On the Drude plasma energy, volume per atom and product of resistivity and mean free path of crystals of two elements

The table below lists the Drude plasma energy, volume per atom and product of resistivity and mean free path of 8 crystals of two elements. All values were calculated with PW91 using VASP 6.6.1.

\begin{tabular}{lrrr}
\hline
crystal & Drude plasma energy (eV) & volume per atom (Å³) & resistivity × mean free path (×10⁻¹⁶ Ω m²) \\
\hline
TiFe (CsCl type) & 3.70 & 12.8 & 19.8 \\
AlCo (CsCl type) & 3.99 & 11.6 & 17.1 \\
ScB2 (P6/mmm) & 5.50 & 10.1 & 10.1 \\
RuSi (CsCl type) & 5.75 & 12.8 & 16.4 \\
MnAu (CsCl type) & 6.91 & 16.6 & 8.2 \\
LiMg (P4/mmm) & 6.98 & 20.2 & 9.9 \\
GaRu (CsCl type) & 7.32 & 13.9 & 5.8 \\
TaMo (CsCl type) & 7.90 & 16.9 & 6.9 \\
\hline
\end{tabular}

The Drude plasma energy tends to be higher where the volume per atom is larger. The tendency does not hold for TiFe and ScB2. Here TiFe has the larger volume per atom (12.8 Å³, against 10.1 Å³ for ScB2), but its Drude plasma energy, 3.70 eV, is lower than the 5.50 eV found for ScB2. Of all entries, the volume per atom of LiMg is the largest, with 20.2 Å³. The volume per atom of ScB2 is the smallest, with 10.1 Å³.